Computed lattice parameter a, band gap and density of crystals of space group I-42d

This table gives calculated values of the lattice parameter a, band gap and density for 6 crystals of space group I-42d. The calculations used PBE+D3 and were carried out in GPAW 26.7.0.

| crystal | a (Å) | band gap (eV) | density (g/cm³) |
|---|---|---|---|
| InCuSe2 | 5.7873 | 0.0 | 5.7 |
| ZnSnAs2 | 5.8644 | 0.0 | 5.5 |
| AlCuTe2 | 6.0215 | 1.2 | 5.3 |
| ZnSiAs2 | 5.6185 | 1.1 | 4.7 |
| SnS2 | 5.6432 | 1.7 | 3.7 |
| SiS2 | 5.4799 | 3.0 | 2.3 |

The lattice parameter a and the density vary largely in the same direction: a larger lattice parameter a usually coincides with a higher density. One deviation concerns AlCuTe2 and InCuSe2. The lattice parameter a is larger for AlCuTe2, at 6.0215 Å against 5.7873 Å, but the density of AlCuTe2, 5.3 g/cm³, is lower than that of InCuSe2, 5.7 g/cm³. The values of the lattice parameter a span the interval between 5.4799 Å, found for SiS2, and 6.0215 Å, found for AlCuTe2.